## Calculated density of states near the Fermi level, density and minimum optical phonon frequency of crystals that contain germanium

The table lists the density of states near the Fermi level, density and minimum optical phonon frequency of 9 crystals that contain germanium. All values were calculated with PBEsol in the unnamed code.

| crystal | structure | DOS within 0.2 eV of the Fermi level (states/eV per atom) | density (g/cm³) | min. optical phonon at Γ (cm⁻¹) |
|---|---|---|---|---|
| CaGeCO | P3m1 | 0.9 | 3.48 | -189.35 |
| Ti3Nb3SiGe2 | P-62m | 0.8 | 6.92 | 133.66 |
| Mn3Ge2Sn | P6/mmm | 0.5 | 7.70 | 96.46 |
| Ti2TaGe6 | C222 | 0.3 | 8.45 | 92.11 |
| Ti2Pd3MoGe3 | Amm2 | 0.8 | 8.90 | 98.53 |
| MnRuGe | P6_3/mmc | 0.6 | 9.60 | -86.48 |
| NiRuGe | P4/nmm | 1.2 | 10.02 | 93.28 |
| W2Si3Ge | P4mm | 0.1 | 10.56 | 131.83 |
| Ni2Ir2SiGe | P4mm | 0.9 | 13.24 | 75.92 |

The highest density here is 13.24 g/cm³, for Ni2Ir2SiGe. The lowest is 3.48 g/cm³, for CaGeCO. The density and the minimum optical phonon frequency show no clear relation in this table. A negative phonon frequency in this table is to be read as an imaginary one. Where it occurs, this form of the structure is not stable.